For 10 films that contain copper, the work function and density of states near the Fermi level were calculated with MS2 in GPAW, and the results are collected in the table. Structural relaxation was done beforehand with PBEsol, a different method from that of the calculations themselves.

| crystal | crystal structure | film | work function (eV) | DOS within 0.2 eV of the Fermi level (states/eV per atom) |
|---|---|---|---|---|
| Zr2Cu(110) | I4/mmm | 11.3 Å | 3.919 | 1.0 |
| LaCu2(10-11) | P6/mmm | 13.2 Å | 3.211 | 0.7 |
| CuAgPdSn(100) | Pmn2_1 | 6.8 Å | 4.656 | 0.5 |
| Al2Cu(110) | Pmmm | 6.5 Å | 4.317 | 0.4 |
| CuSn4(110) | Ccce | 8.3 Å | 4.140 | 0.4 |
| CuAu(100) | Pmmn | 8.4 Å | 4.813 | 0.3 |
| Cu2Au(110) | – | 8 Å, Au at the surface | 5.016 | 0.3 |
| Al4Cu3Pt2(110) | – | 12 Å, Pt at the surface | 4.820 | 0.3 |
| ZnCu(110) | CsCl type | 12.3 Å | 4.752 | 0.3 |
| Cu3Au(111) | Cu3Au type | 8.6 Å | 4.999 | 0.3 |

Among these crystals, the work function is largest for Cu2Au(110) and smallest for LaCu2(10-11), at 5.016 eV and 3.211 eV respectively. Crystals with a higher density of states near the Fermi level tend to have a smaller work function. The trend does not hold everywhere. Compared with CuSn4(110), CuAgPdSn(100) has a higher density of states near the Fermi level (0.5 states/eV per atom against 0.4 states/eV per atom), but its work function is larger (4.656 eV against 4.140 eV). On average, the work function is 4.943 eV for the 3 crystals that contain gold and 4.259 eV for the rest.